Sheets that contain tellurium: ionisation energy, band gap and electron affinity

This table holds calculated ionisation energy, band gap and electron affinity for 13 sheets that contain tellurium. The method is LDA, the program CP2K. The crystal structures come from an earlier relaxation with r2SCAN+D3(BJ).

```
crystal	form	ionisation energy (eV)	band gap (eV)	electron affinity (eV)
Bi2Te3	single layer	5.538	0.88	4.7
Mo2TeS3	single layer	5.527	1.45	4.1
Bi5SbTe9	single layer	5.446	0.77	4.7
In2Bi2Sb2Te9	single layer	5.342	0.38	5.0
CrSiTe3	2 layers	5.296	0.51	4.8
Sb6Te7Se2	single layer	5.291	0.64	4.7
Bi3SbTe6	2 layers	5.282	0.57	4.7
GeBiTe3	2 layers	5.262	0.63	4.6
BiSb5Te9	single layer	5.252	0.67	4.6
Bi2Sb2Te5Se	2 layers	5.241	0.43	4.8
GaTe	single layer	5.161	1.43	3.7
MoTe4Br	2 layers	5.153	0.95	4.2
Mo5Te2Se8	2 layers	5.088	1.14	4.0
```

The electron affinity ranges from 3.7 eV for GaTe to 5.0 eV for In2Bi2Sb2Te9. Band gap and electron affinity tend to move in opposite directions, a larger band gap mostly paired with a smaller electron affinity.

Against this tendency, Bi2Te3 has a larger band gap than GeBiTe3 (0.88 eV against 0.63 eV) and yet a larger electron affinity (4.7 eV against 4.6 eV). The mean electron affinity is 4.1 eV among the 3 crystals that contain molybdenum and 4.6 eV among the rest.